# Point defects in crystals that contain nitrogen, with calculated gap between filled and empty levels and maximum atomic spin moment

Listed here are 15 point defects in crystals that contain nitrogen together with their gap between filled and empty levels and maximum atomic spin moment. The values were computed with PBEsol in SIESTA.

```
crystal       crystal structure                                                                     defect  gap between filled and empty levels (eV)  max. spin moment of an atom (μB)
Li3N                     P6/mmm                                 Li vacancy (6-fold site), cell of 31 atoms                                      0.00                              0.38
Mg4Si2GeSnN8                 P1                                 Mg vacancy (site 2 of 4), cell of 31 atoms                                      0.00                              0.46
InN                 zinc blende                                                 Mn-doped, cell of 32 atoms                                      0.00                              3.18
Si2GeN4                  P2_1/m                                 Si vacancy (site 1 of 2), cell of 27 atoms                                      0.00                              0.82
Ba2H3NO6                  P-62m                                                  Y-doped, cell of 24 atoms                                      0.05                              0.27
NaNO2                      Imm2                                                  W-doped, cell of 32 atoms                                      0.10                              0.13
ScAl3In2N6                 P31m                                               Al vacancy, cell of 35 atoms                                      0.14                              0.66
Ge2N2O                   Cmc2_1                                                N vacancy, cell of 29 atoms                                      0.15                              0.23
Mg2SiSnN4                   I-4                                               Sn vacancy, cell of 31 atoms                                      0.24                              0.80
HfGe2N4                      Cc                                                  C-doped, cell of 28 atoms                                      0.27                              0.40
Sc5Al2N7                  I-4m2                                                                    7.14% C                                      0.39                              0.53
Si3Ge3N8                     Cc                                 Ge vacancy (site 1 of 3), cell of 27 atoms                                      0.47                              0.51
LiH2N                       I-4                                  H vacancy (site 1 of 2), cell of 63 atoms                                      0.53                              0.75
AlBN2                      P3m1       Fe-doped, −1.6% biaxial strain in the (0001) plane, cell of 36 atoms                                      0.61                              3.41
BC2N                     P222_1  N interstitial, −0.8% biaxial strain in the (010) plane, cell of 65 atoms                                      0.86                              0.47
```

In this table the maximum atomic spin moment and the gap between filled and empty levels show no clear relation.